Calculations with MACE-MPA-0+D3(BJ) in MACE gave the volume per atom and formation energy of the 15 crystals of three elements in this table. The mean atomic mass needs no calculation of the crystal. The formula gives it.

| crystal | structure | volume per atom (Å³) | formation energy (eV/atom) | mean atomic mass (u) |
|---|---|---|---|---|
| GaIn3Te4 | P3m1 | 33.77 | -0.2821 | 115.6 |
| Cs2SnSe3 | C2/m | 39.21 | -0.9744 | 103.6 |
| Hg2TeO3 | Pma2 | 20.82 | -0.7698 | 96.1 |
| NaGaBr4 | Cmcm | 34.37 | -1.3529 | 68.7 |
| CdSnO3 | R32 | 13.10 | -1.6320 | 55.8 |
| SrZrO3 | Pnma | 14.11 | -3.4951 | 45.4 |
| Al3BiO6 | Cm | 11.46 | -2.5365 | 38.6 |
| ZnGeO3 | Amm2 | 14.55 | -1.6960 | 37.2 |
| K8SeO3 | Pm-3m | 25.43 | -1.1258 | 36.6 |
| ZrTiO4 | R-3m | 10.25 | -3.2420 | 33.8 |
| ScGaO3 | Pmn2_1 | 11.02 | -2.6987 | 32.5 |
| Ca2OsH6 | Fm-3m | 10.16 | -0.7112 | 30.7 |
| MgZnO2 | Pna2_1 | 11.95 | -2.2178 | 30.4 |
| AlHO2 | Pmmn | 8.43 | -2.4772 | 15.0 |
| Li8SiO6 | P6_3cm | 8.93 | -2.3707 | 12.0 |

The largest volume per atom belongs to Cs2SnSe3, at 39.21 Å³, and the smallest volume per atom to AlHO2, at 8.43 Å³. As a tendency, the volume per atom is larger where the mean atomic mass is higher.

Compare CdSnO3 and K8SeO3: CdSnO3 has the higher mean atomic mass (55.8 u, 36.6 u), but the smaller volume per atom (13.10 Å³, 25.43 Å³). The tendency fails for ZrTiO4 and MgZnO2 too. With 33.8 u against 30.4 u, the mean atomic mass of ZrTiO4 is higher, yet its volume per atom, 10.25 Å³, is smaller than the 11.95 Å³ found for MgZnO2. Averaged over the 11 crystals that contain oxygen, the volume per atom is 13.64 Å³, against 29.38 Å³ for the others.